The table below lists the Debye temperature, Young's modulus and volume per atom of 11 crystals of three elements. All values were calculated with PET-OMat-S in UPET.

```
crystal           structure  elastic Debye temperature (K)  Young's modulus (GPa)  volume per atom (Å³)
TiNb3N4                Imm2                          781.3                 494.60                10.808
Ta2OsW              Heusler                          341.1                 327.02                16.576
KCuH3      cubic perovskite                          522.9                  98.44                10.328
TiNbCo4              P4_122                          505.3                 266.10                12.441
TaIrGe         half-Heusler                          255.5                 149.38                18.218
TaNb3P4                C2/m                          366.3                 153.39                16.533
ZnNiPt2                C2/m                          293.4                 182.47                14.074
VMo7C4                 P3m1                          563.1                 338.32                12.385
Fe2Ni3Pt3              P4mm                          356.9                 222.09                13.034
ZrMoP2                 Imm2                          469.3                 208.45                16.408
Ga2InN3                Imm2                          516.7                 213.57                13.076
```

Looking at the volume per atom column, the largest value is 18.218 Å³ for TaIrGe and the smallest is 10.328 Å³ for KCuH3. Crystals with a higher Debye temperature mostly have a smaller volume per atom, though this is a tendency and not a strict rule. Compare TaNb3P4 with ZnNiPt2. Although TaNb3P4 has the higher Debye temperature (366.3 K versus 293.4 K), its volume per atom of 16.533 Å³ is larger than the 14.074 Å³ of ZnNiPt2. Another exception is found for ZrMoP2 and Fe2Ni3Pt3. With 469.3 K, ZrMoP2 has a higher Debye temperature than Fe2Ni3Pt3 with 356.9 K, while the volume per atom of ZrMoP2 (16.408 Å³) is larger than that of Fe2Ni3Pt3 (13.034 Å³).